**Computed density of states near the Fermi level and net spin moment per atom for crystals of two elements**

Below are the density of states near the Fermi level and net spin moment per atom of 6 crystals of two elements. All values were calculated with WC in PySCF. The structures had been relaxed beforehand with PBE.

```
crystal              DOS within 0.2 eV of the Fermi level (states/eV per atom)  net moment per atom (μB)
HoTe (rock salt)                                                           7.2                       1.8
ErAl2 (cubic Laves)                                                        2.7                       0.9
TmN (rock salt)                                                            2.3                       1.0
TbS (rock salt)                                                            1.6                       3.3
NiPt (P4/mmm)                                                              1.4                       0.6
HoS (rock salt)                                                            0.5                       2.0
```

The net spin moment per atom and the density of states near the Fermi level did not appear to be related in any clear way here. At the top of the range in net spin moment per atom stood TbS with 3.3 μB, and at the bottom NiPt with 0.6 μB.